### Comparison of formation energy and volume per atom across crystals that contain gallium

For 17 crystals that contain gallium, the formation energy and volume per atom were calculated with r2SCAN, using the unnamed code, and the results are collected in the following table. The mean atomic mass is not a result of the calculations but follows directly from the chemical formula.

```
crystal      structure  formation energy (eV/atom)  mean atomic mass (u)  volume per atom (Å³)
GaInCdTe4          I-4                     −0.4935                 115.3                  34.3
Ga2In4Sb5As       P3m1                     −0.2328                 106.9                  32.0
Ga7InSb8         F-43m                     −0.2120                  98.6                  29.6
Ga3In5Ni4        P-43m                     −0.1916                  84.8                  17.8
GaIn2AsP2         Imm2                     −0.4100                  72.7                  24.7
AlGa2InAs4        P3m1                     −0.4520                  72.6                  24.2
Ga13Ge2           R-3m                      0.0517                  70.1                  23.3
AlGa4As4N          R3m                     −0.3694                  62.0                  20.2
AlGa3SbAsP2         Cm                     −0.4185                  61.8                  22.9
GaInN2           P-3m1                     −0.0862                  53.1                  13.1
TaGaO4            P2/c                     −2.6867                  52.4                  10.6
Ga4P3N           P-43m                     −0.3881                  48.2                  17.7
CaAl2Ga2         P-3m1                     −0.2325                  46.7                  22.4
BaAlGaO4          P6_3                     −2.8731                  42.6                  15.4
Al2Ga4PN5           C2                     −0.7262                  36.2                  12.4
Al7GaP8             Pm                     −0.7135                  31.6                  20.5
Be3Ga            P-6m2                      0.3728                  24.2                  11.1
```

Crystals with a larger volume per atom are generally found to have a higher mean atomic mass as well, although the trend is not followed in every case. Exceptions do occur. For Al7GaP8, a volume per atom of 20.5 Å³ is found together with a mean atomic mass of 31.6 u, and for GaInN2, a volume per atom of 13.1 Å³ together with a mean atomic mass of 53.1 u. Thus Al7GaP8 has the larger volume per atom, but its mean atomic mass is lower. Another case of this kind is found when AlGa3SbAsP2 is compared with Ga3In5Ni4. The larger volume per atom belongs to AlGa3SbAsP2 (22.9 Å³ versus 17.8 Å³), but a mean atomic mass of 61.8 u is obtained for it, which is lower than the 84.8 u of Ga3In5Ni4. At one end of the range lies GaInCdTe4, whose volume per atom of 34.3 Å³ is the largest in the table. At the other end lies TaGaO4, with 10.6 Å³. It should be kept in mind that such calculations cannot establish whether every crystal listed can be made. Some are known only on paper.